**Minimum optical phonon frequency and maximum zone-centre phonon frequency without LO shift across a set of crystals that contain phosphorus**

The table lists minimum optical phonon frequency and maximum zone-centre phonon frequency without LO shift for 10 crystals that contain phosphorus. All values were calculated with MACE-MPA-0 in MACE.

```
crystal      structure  min. optical phonon at Γ (cm⁻¹)  max. phonon at Γ, no LO shift (cm⁻¹)
La2TaPO8            Cm                             -544                                 827.4
Zr3Sn3P5N3         P-6                             -107                                 499.1
CuPS2              R3m                             -232                                 432.9
MgVPBr            Pmm2                              -75                                 370.4
Cr3Fe3Ni2P2      P-4m2                              -92                                 367.0
Ge3P4             P31c                               46                                 358.8
AsP4            I4/mmm                              -88                                 347.1
TaReWAsP2           Cm                              -50                                 344.3
Lu2BiP          P4/nmm                               27                                 338.6
Ba8Sb2AsP         Amm2                              -28                                 133.3
```

- The minimum optical phonon frequency is highest for Ge3P4 (46 cm⁻¹) and lowest for La2TaPO8 (-544 cm⁻¹).
- As a rule, the maximum zone-centre phonon frequency without LO shift is lower in crystals whose minimum optical phonon frequency is higher.
- Compare Ge3P4 with TaReWAsP2. The minimum optical phonon frequency is 46 cm⁻¹ for Ge3P4 and -50 cm⁻¹ for TaReWAsP2, so it is higher for Ge3P4. The maximum zone-centre phonon frequency without LO shift is 358.8 cm⁻¹ for Ge3P4 and 344.3 cm⁻¹ for TaReWAsP2, which is higher for Ge3P4.

Read negative phonon frequencies as imaginary frequencies. Their presence shows that the structure is not stable in the form calculated.